This entry records change in volume per atom and distance to the site's neighbours for 9 point defects in crystals that contain tin. None of the values are measured: each comes from a PBE calculation in CP2K.

| crystal | crystal structure | defect | change in volume (%) | mean distance to neighbours (Å) |
|---|---|---|---|---|
| SiSn | R3m | 20% Bi | 3.303 | 2.93 |
| SiGe6Sn5 | P31m | As-doped, cell of 36 atoms | 0.430 | 2.72 |
| PtSn | NiAs type | 25% Ag | 3.452 | 2.90 |
| Hf2SnC | P6_3/mmc | 25% Y | 6.171 | 2.46 |
| SnS2 | Fd-3m | In-doped, cell of 24 atoms | 0.192 | 2.66 |
| Sn3N4 | P6_3/m | O-doped, cell of 28 atoms | 0.773 | 2.13 |
| SnAs | rock salt | 3.7% Sb | 0.886 | 3.03 |
| SiGeSn2 | P-4m2 | As-doped, cell of 32 atoms | 1.322 | 2.76 |
| Si6Ge5Sn | P3m1 | 16.7% Ga | 1.664 | 2.47 |

For change in volume per atom, the extremes are Hf2SnC with 25% Y at 6.171 % and In-doped SnS2 at 0.192 %, the former being the largest and the latter the smallest in the set. In this table there is no clear relation between distance to the site's neighbours and change in volume per atom.